# Results for crystals that contain titanium: density and formation energy

This entry records the density and formation energy of 18 crystals that contain titanium. The values came from PET-OMAD-S calculations run in UPET. Unlike the other columns, the mean atomic mass followed directly from the formula.

```
crystal     structure  mean atomic mass (u)  density (g/cm³)  formation energy (eV/atom)
HfTi3N4          C2/m                  47.3            7.955                      -1.941
TiN          P6_3/mmc                  30.9            5.388                      -1.680
TiNb2N3         P-6m2                  45.9            7.417                      -1.463
Ti8Al2C3N3       P3m1                  32.2            4.678                      -1.265
Ti3C2             R3m                  33.5            4.709                      -0.801
HfTi3Si4         Pmmn                  54.3            5.963                      -0.597
Ti2WSi6          C222                  49.8            6.093                      -0.592
Ti2SiGe          P2/m                  49.1            5.512                      -0.579
Ti2NbVSi8        Amm2                  38.7            4.651                      -0.568
Ti3VSi4          Pmmm                  38.4            4.622                      -0.551
TiTaWC3          P3m1                  74.8           11.989                      -0.547
TiTaSi2          Cmmm                  71.2            7.899                      -0.446
Ti3P2Te3        P-62m                  73.5            6.259                      -0.405
Ti2W2Si3Ge       Pmm2                  77.5            8.833                      -0.331
TiMoGe2         P-6m2                  72.3            7.642                      -0.309
Ti2CuAg        P4/mmm                  66.8            7.420                      -0.017
TiTaW2           Cmm2                 149.1           15.239                       0.004
TiZnSb2           R3m                  89.2            5.128                       0.178
```

TiZnSb2 came out with the highest formation energy (0.178 eV/atom), while HfTi3N4 had the lowest formation energy (-1.941 eV/atom). The table showed a tendency for the mean atomic mass to be higher in crystals whose formation energy was higher.

Against this tendency, the mean atomic mass of Ti3C2 (33.5 u) was lower than that of HfTi3N4 (47.3 u), even though Ti3C2 had the higher formation energy (-0.801 eV/atom against -1.941 eV/atom). Ti3VSi4 and HfTi3Si4 also went against the trend. Ti3VSi4 had the higher formation energy of the two (-0.551 eV/atom against -0.597 eV/atom), but its mean atomic mass was lower, at 38.4 u against 54.3 u for HfTi3Si4. The 4 crystals that contain nitrogen had a mean formation energy of -1.587 eV/atom. The others had a mean of -0.397 eV/atom.